## Distance to the site's neighbours and change in volume per atom of point defects in crystals that contain titanium

Ran 10 point defects in crystals that contain titanium in MACE with MACE-MPA-0. The table lists the resulting distance to the site's neighbours and change in volume per atom.

```
crystal,crystal structure,defect,mean distance to neighbours (Å),change in volume (%)
BaSrTi2O6,P4mm,"Hf-doped, cell of 30 atoms",2.08,1.876
Ba2TiNbO6,P4/mmm,12.5% La,2.84,-0.610
ZrTi2N3,Immm,25% Mn,2.22,0.381
Zr2HfTiSi4,Pm,12.5% Ta,2.72,-0.909
TiNbSi4,F222,4.17% Zn,2.86,0.374
Ti2AlCu,Cmmm,6.25% Zr,2.85,1.289
Sr2TiRuO6,P4/mmm,8.33% N,1.81,0.488
Ti3WSi8,Amm2,"In-doped, cell of 36 atoms",2.65,1.976
TiRuPb2O6,I4/m,16.7% F,2.47,11.058
Ti2N,I4_1/amd,25% V,2.03,-4.404
```

No clear link between distance to the site's neighbours and change in volume per atom in this table. Mean change in volume per atom for the 4 crystals that contain oxygen: 3.203 %. For the rest: -0.215 %.